**Lattice parameter a, maximum atomic spin moment and Fermi velocity of crystals of space group F-43m**

The table lists lattice parameter a, maximum atomic spin moment and Fermi velocity for 11 crystals of space group F-43m, calculated at the PBE level with VASP.

```
crystal   a (Å)  max. spin moment of an atom (μB)  mean Fermi velocity (×10⁵ m/s)
MnNiPdGe  6.037                               3.7                             4.8
MnNiRhGe  5.963                               3.5                             3.5
MnCoNiSn  6.041                               3.5                             3.2
MnCoNiPb  6.168                               3.6                             3.2
FeCoAgPb  6.444                               2.9                             3.0
MnCoNiSi  5.668                               3.2                             2.9
MnCoNiGe  5.785                               3.3                             2.9
CoNi2Pd   5.819                               2.0                             2.3
CoNi2Sn   5.939                               1.0                             2.1
VFeCoGe   5.750                               1.1                             1.9
CoNi2Mo   5.769                               0.8                             1.8
```

MnNiPdGe has the highest Fermi velocity (4.8 ×10⁵ m/s), CoNi2Mo the lowest (1.8 ×10⁵ m/s). Where the Fermi velocity is higher, the maximum atomic spin moment is usually larger too. One departure: MnNiRhGe exceeds MnCoNiPb in Fermi velocity (3.5 ×10⁵ m/s against 3.2 ×10⁵ m/s), while its maximum atomic spin moment of 3.5 μB is smaller than the 3.6 μB of MnCoNiPb.